Calculations with PBE in GPAW give the band gaps of the 10 crystals that contain magnesium listed in the table below. A word on the structures: they were relaxed with PBEsol before the calculations reported here. Unlike the other columns, the mean atomic mass is not calculated but follows from the formula alone.

| crystal | structure | band gap (eV) | mean atomic mass (u) |
|---|---|---|---|
| Mg3As2 | P-3m1 | 0.9 | 45 |
| LiMg2Pt | Heusler | 0.0 | 63 |
| MgSnO3 | R3m | 1.2 | 38 |
| CaMg2Bi2 | P-3m1 | 0.6 | 101 |
| MgHgS2 | P4/mmm | 0.0 | 72 |
| Mg2Hf | cubic Laves | 0.0 | 76 |
| Mg2SiGeO6 | R3 | 4.6 | 25 |
| MgSc2AlAg4 | P4/mmm | 0.0 | 72 |
| MgPd | CsCl type | 0.0 | 65 |
| Na2Mg2SbAs | Pmma | 1.1 | 49 |

Crystals with a larger band gap tend to have a lower mean atomic mass, though the rule is not without exceptions. One departure from the rule is found in CaMg2Bi2, whose band gap of 0.6 eV is larger than the 0.0 eV of LiMg2Pt, while its mean atomic mass of 101 u is higher than the 63 u of LiMg2Pt. A word of caution is in order: the calculations do not establish that each of these crystals can be made, and some of them exist only on paper.